Crystals that contain hafnium, maximum zone-centre phonon frequency without LO shift and density

Calculated with PET-OMAD-S in UPET 0.3.1, the maximum zone-centre phonon frequency without LO shift and density of 14 crystals that contain hafnium are listed here. The mean atomic masses are fixed by the formulas and were not calculated.

\begin{tabular}{lrrrr}
\hline
crystal & structure & mean atomic mass (u) & max. phonon at Γ, no LO shift (cm⁻¹) & density (g/cm³) \\
\hline
Hf3Ta2 & P3m1 & 179.47 & 156.01 & 14.904 \\
Hf2Rh & I4/mcm & 153.30 & 210.81 & 13.538 \\
HfTaSi & P4/nmm & 129.17 & 356.93 & 12.292 \\
ZrHf3Mo8 & R3m & 116.19 & 327.15 & 10.957 \\
HfPd2Si2 & I4/mmm & 89.50 & 567.42 & 9.698 \\
HfPdSiP & P4/nmm & 85.99 & 298.03 & 9.209 \\
HfTiN & Cmmm & 80.12 & 605.36 & 9.826 \\
ZrHf2TiSi4 & Pmm2 & 76.05 & 369.28 & 7.593 \\
HfSi2Ge3 & Cm & 75.42 & 422.95 & 6.298 \\
Hf3Ti3C4 & P3m1 & 72.71 & 639.14 & 8.854 \\
HfW3O8 & P2/m & 71.50 & 722.72 & 10.423 \\
HfWO4 & Cmmm & 71.05 & 721.31 & 9.986 \\
HfSi2Ge2C & Cm & 65.32 & 804.84 & 6.164 \\
HfSi5C6 & R3 & 32.58 & 847.46 & 4.855 \\
\hline
\end{tabular}

Crystals with a higher mean atomic mass mostly have a lower maximum zone-centre phonon frequency without LO shift. HfTaSi and HfPdSiP go against this tendency. The mean atomic mass of HfTaSi is 129.17 u and that of HfPdSiP is 85.99 u, but the maximum zone-centre phonon frequency without LO shift of HfTaSi, 356.93 cm⁻¹, is higher than that of HfPdSiP, 298.03 cm⁻¹. Maximum zone-centre phonon frequency without LO shift values of 567.42 cm⁻¹ for HfPd2Si2 and 369.28 cm⁻¹ for ZrHf2TiSi4 give another exception: the maximum zone-centre phonon frequency without LO shift of HfPd2Si2 is higher, although its mean atomic mass is higher (89.50 u against 76.05 u). Of all entries, HfSi5C6 has the highest maximum zone-centre phonon frequency without LO shift (847.46 cm⁻¹) and Hf3Ta2 the lowest (156.01 cm⁻¹). The 3 crystals that contain carbon have a mean maximum zone-centre phonon frequency without LO shift of 763.81 cm⁻¹, the others one of 432.54 cm⁻¹.